**Density of states near the Fermi level, work function and mean nearest-neighbour distance of films that contain palladium**

We calculate the density of states near the Fermi level, work function and mean nearest-neighbour distance of 14 films that contain palladium. We use PBE and run the calculations in the unnamed code. The table below shows the results.

| crystal | crystal structure | film | DOS within 0.2 eV of the Fermi level (states/eV per atom) | work function (eV) | mean nearest-neighbour distance (Å) |
|---|---|---|---|---|---|
| Ag3Pd(100) | I4/mmm | 6.2 Å | 0.31 | 4.389 | 2.84 |
| LaPd3(111) | Cu3Au type | 9.8 Å | 0.33 | 3.543 | 2.91 |
| PdTe2(10-10) | CdI2 type | 14.2 Å | 0.38 | 4.783 | 2.69 |
| InPd6Sn2Sb3(100) | – | 8 Å, Sn at the surface | 0.40 | 4.367 | 2.72 |
| AgAuPd(001) | – | 12 Å, Ag at the surface | 0.41 | 4.266 | 2.82 |
| Mg2PdPt(010) | C2/m | 7.5 Å | 0.41 | 3.701 | 2.67 |
| Pd3Te4S2(10-10) | – | 11 Å, S at the surface | 0.42 | 5.246 | 2.56 |
| NiPdSi(10-10) | P-62m | 5.3 Å | 0.43 | 4.658 | 2.33 |
| Ga3Pd7(010) | C2/m | 8.2 Å | 0.43 | 4.630 | 2.54 |
| Ni2Pd2PtSi2Ge(010) | – | 12 Å, Pt at the surface | 0.53 | 4.943 | 2.37 |
| CoPdO2(10-10) | R-3m | 6.6 Å | 0.66 | 5.002 | 1.88 |
| PdPtSiGe(010) | P2_1/m | 3.6 Å | 0.66 | 4.772 | 2.44 |
| Co3Ag2Pd(11-20) | – | 8 Å, Pd at the surface | 1.17 | 4.426 | 2.51 |
| Ni2Pd(11-20) | P-3m1 | 5.3 Å | 1.86 | 4.614 | 2.44 |

Ag3Pd(100) shows the lowest density of states near the Fermi level, 0.31 states/eV per atom. Ni2Pd(11-20) shows the highest, 1.86 states/eV per atom. As a rule, a higher density of states near the Fermi level comes with a smaller mean nearest-neighbour distance. The rule is a tendency, not a law. An exception is Co3Ag2Pd(11-20) against NiPdSi(10-10). Its density of states near the Fermi level is higher (1.17 states/eV per atom against 0.43 states/eV per atom), yet its mean nearest-neighbour distance is larger (2.51 Å against 2.33 Å). Group the crystals. Those that contain nickel (3 of them) average 0.94 states/eV per atom in density of states near the Fermi level. The remaining ones average 0.51 states/eV per atom.